**Surface energy, work function and mean nearest-neighbour distance of films that contain magnesium**

The table lists the surface energy, work function and mean nearest-neighbour distance of 12 films that contain magnesium. All values were calculated with PBEsol in VASP.

```
crystal         crystal structure    film  surface energy (J/m²)  work function (eV)  mean nearest-neighbour distance (Å)
BaMg2(10-10)             P6_3/mmc  11.3 Å                  0.519               2.465                               3.2994
LuMg(11-20)               WC type   8.2 Å                  0.988               3.279                               3.2170
SrCaMg4(10-10)             P6_3mc   5.5 Å                  0.631               2.872                               3.2152
MgPb(100)                    C2/m  11.0 Å                  0.454               3.901                               3.1183
Mg3Sn(111)             Cu3Au type  12.8 Å                  0.608               3.652                               3.1134
LiMg7(11-20)                P-6m2   4.8 Å                  0.800               3.507                               3.0614
MgHg2(110)                 I4/mmm  10.8 Å                  0.390               4.012                               2.9191
MgAg3(100)                 I4/mmm  10.2 Å                  1.139               4.045                               2.8413
Mg4SiGe(11-20)               R-3m   6.7 Å                  0.925               4.139                               2.7132
Mg2Au3(0001)                P-3m1  16.8 Å                  0.785               3.456                               2.7039
MgFeF4(100)                  Cmmm  10.0 Å                  0.573               5.450                               1.9792
MgZnO2(010)                  Cmmm  11.7 Å                  3.232               5.050                               1.9161
```

The largest work function belongs to MgFeF4(100). The smallest work function belongs to BaMg2(10-10). As a rule, a larger work function goes with a smaller mean nearest-neighbour distance in this table. MgPb(100) and Mg2Au3(0001) form an exception. MgPb(100) has the larger work function of the two, with 3.901 eV against 3.456 eV. Its mean nearest-neighbour distance, however, is larger, with 3.1183 Å against 2.7039 Å.